Computed mean nearest-neighbour distance and surface energy for films that contain indium

The table below lists the mean nearest-neighbour distance and surface energy of 12 films that contain indium, all calculated with MACE-MPA-0+D3(BJ) in MACE.

| crystal | crystal structure | film | mean nearest-neighbour distance (Å) | surface energy (J/m²) |
|---|---|---|---|---|
| InAgS2(110) | I-42d | 6.2 Å | 2.448 | 0.6 |
| GaInTeS(100) | Pmn2_1 | 4.1 Å | 2.635 | 0.2 |
| YScInN3(11-20) | P3m1 | 5.0 Å | 2.160 | 2.4 |
| In2PN(11-20) | P3m1 | 3.9 Å | 2.193 | 0.7 |
| GaIn2AsP2(100) | Imm2 | 8.3 Å | 2.432 | 0.8 |
| Ba3In2O6(101) | I4/mmm | 12.4 Å | 2.266 | 0.9 |
| In5SbAs2P2(100) | Imm2 | 4.4 Å | 2.582 | 0.6 |
| InCdSbS(11-20) | R3m | 4.4 Å | 2.591 | 0.4 |
| Sc4InN5(100) | C2/m | 18.4 Å | 2.157 | 3.4 |
| InP(10-10) | wurtzite | 7.3 Å | 2.513 | 0.7 |
| AlInO3(10-10) | P6_3/mmc | 11.3 Å | 1.920 | 1.3 |
| InCuO2(10-10) | R-3m | 5.7 Å | 1.891 | 1.4 |

The mean nearest-neighbour distance and the surface energy pull in opposite directions for most of these crystals, a larger mean nearest-neighbour distance generally coming with a lower surface energy. The comparison of YScInN3(11-20) with AlInO3(10-10) goes against the trend. With 2.160 Å to 1.920 Å, YScInN3(11-20) has the larger mean nearest-neighbour distance, but with 2.4 J/m² to 1.3 J/m², its surface energy is the higher of the two. A mean surface energy of 2.2 J/m² for the 3 crystals that contain nitrogen compares with 0.8 J/m² for all the others.